The table below gives calculated values of the formation energy and mean nearest-neighbour distance for 11 crystals of space group R-3m. All calculations used PET-MAD-S 1.6 as implemented in UPET.

```
crystal     formation energy (eV/atom)  mean nearest-neighbour distance (Å)
Si5GeN8                         -0.937                               1.8120
GaAlN2                          -0.835                               2.0474
Mo3N2                           -0.196                               2.1437
ZrHfSe4                         -1.219                               2.6921
InCu                             0.124                               2.7370
La2PN                           -1.638                               2.7446
Sr2BrN                          -1.595                               2.7915
Sc4Zn2CuIr                      -0.584                               2.8106
Sr2IN                           -1.396                               2.8627
SrMgI4                          -1.510                               3.0160
GaPb                             0.212                               3.1824
```

GaPb shows the highest formation energy in the set, 0.212 eV/atom, and La2PN the lowest, -1.638 eV/atom. No clear relation between mean nearest-neighbour distance and formation energy is apparent in this table. Averaged over the 3 crystals that contain strontium, the formation energy is -1.500 eV/atom. The remaining ones average -0.634 eV/atom. For InCu and La2PN, the mean nearest-neighbour distance is nearly identical (2.7370 Å, 2.7446 Å), while the formation energy differs clearly (0.124 eV/atom, -1.638 eV/atom).